This entry holds the minimum direct gap, ionisation energy and electron affinity of 18 films that contain oxygen, as calculated with HSE06@PBE in GPAW. The crystal structures had been relaxed with PBEsol before these calculations.

| crystal | crystal structure | film | minimum direct gap (eV) | ionisation energy (eV) | electron affinity (eV) |
|---|---|---|---|---|---|
| Al3InO6(100) | – | 12 Å, In at the surface | 4.76 | 7.7 | 2.95 |
| YAlO3(100) | Pnma | 5.3 Å | 4.85 | 7.0 | 2.17 |
| SiO2(100) | P4_32_12 | 7.5 Å | 7.61 | 9.4 | 1.79 |
| MgO(110) | – | 7 Å, Mg at the surface | 3.51 | 5.9 | 2.43 |
| Zn2GeO4(110) | I-42d | 12.6 Å | 3.92 | 9.0 | 5.17 |
| CaMoO4(001) | – | 8 Å, O at the surface | 5.22 | 8.6 | 3.40 |
| LaLuY2O6(010) | – | 8 Å, Lu at the surface | 4.37 | 5.8 | 1.70 |
| LiNbO2(11-20) | P6_3/mmc | 7.2 Å | 0.82 | 3.1 | 2.25 |
| GaNO4(100) | I-4 | 9.1 Å | 5.29 | 9.2 | 3.98 |
| Zn5Si5C5S3O2(11-20) | – | 8 Å, O at the surface | 1.40 | 5.1 | 3.68 |
| PbCO3(010) | Pnma | 7.7 Å | 5.13 | 7.9 | 2.81 |
| Zr3Hf2O10(100) | – | 9 Å, Hf at the surface | 5.07 | 6.3 | 1.31 |
| Pb3C3S2O7(010) | – | 8 Å, S at the surface | 3.32 | 6.3 | 3.00 |
| Ga3InO6(100) | – | 12 Å, In at the surface | 3.69 | 7.9 | 4.19 |
| Cd5S3O2(110) | – | 10 Å, O at the surface | 1.64 | 6.1 | 4.47 |
| ZrGeO4(010) | Cmmm | 6.7 Å | 3.69 | 8.8 | 5.15 |
| AlAgO2(11-20) | R-3m | 8.6 Å | 2.79 | 6.2 | 3.38 |
| MgZnO2(11-20) | R3m | 8.1 Å | 3.78 | 7.0 | 3.31 |

There is a tendency for minimum direct gap and ionisation energy to go up together, with some exceptions. Compare Zr3Hf2O10(100) and ZrGeO4(010): minimum direct gap 5.07 eV and 3.69 eV, ionisation energy 6.3 eV and 8.8 eV. Here the crystal with the larger minimum direct gap has the lower ionisation energy, against the trend.